## Electron affinity, ionisation energy and minimum direct gap computed for films with (110) faces

The electron affinity, ionisation energy and minimum direct gap given below for 13 films with (110) faces come from calculations with LDA in SIESTA. The geometries used here come from earlier relaxations with PBEsol.

| crystal | crystal structure | film | electron affinity (eV) | ionisation energy (eV) | minimum direct gap (eV) |
|---|---|---|---|---|---|
| C(110) | diamond | 3.8 Å, H-capped | 0.7 | 4.20 | 3.5 |
| GaSb(110) | zinc blende | 8.6 Å | 4.1 | 4.62 | 1.0 |
| GaAlN2(110) | P4/mmm | 6.2 Å | 4.3 | 4.63 | 1.1 |
| InSb(110) | zinc blende | 6.9 Å | 4.5 | 4.69 | 0.8 |
| AgI(110) | rock salt | 10.6 Å | 4.6 | 5.04 | 0.6 |
| TlCuSe2(110) | I-42d | 4.1 Å | 4.7 | 5.07 | 0.3 |
| In2AsP(110) | I-42d | 4.2 Å | 3.7 | 5.32 | 1.9 |
| Mg2Si3GeN6(110) | – | 10 Å, Ge at the surface | 3.6 | 5.67 | 2.4 |
| Y2Si2O7(110) | C2/m | 5.4 Å | 2.6 | 6.31 | 3.7 |
| TaNO(110) | C2/m | 3.7 Å | 4.3 | 6.50 | 2.3 |
| Si2N2O(110) | Cmc2_1 | 18.8 Å | 3.3 | 6.99 | 3.8 |
| HfTiO4(110) | I4_1/amd | 9.5 Å | 4.5 | 7.65 | 3.1 |
| SiO2(110) | C222_1 | 8.7 Å | 3.3 | 8.57 | 5.3 |

As a rule, though not in every case, the crystals with a larger electron affinity are those with a smaller minimum direct gap. HfTiO4(110) and GaSb(110) go against this tendency: with an electron affinity of 4.5 eV, HfTiO4(110) exceeds GaSb(110) (4.1 eV) in this respect, yet its minimum direct gap, 3.1 eV, is larger than that of GaSb(110), 1.0 eV. Across the table, the electron affinity ranges from 0.7 eV for C(110) to 4.7 eV for TlCuSe2(110).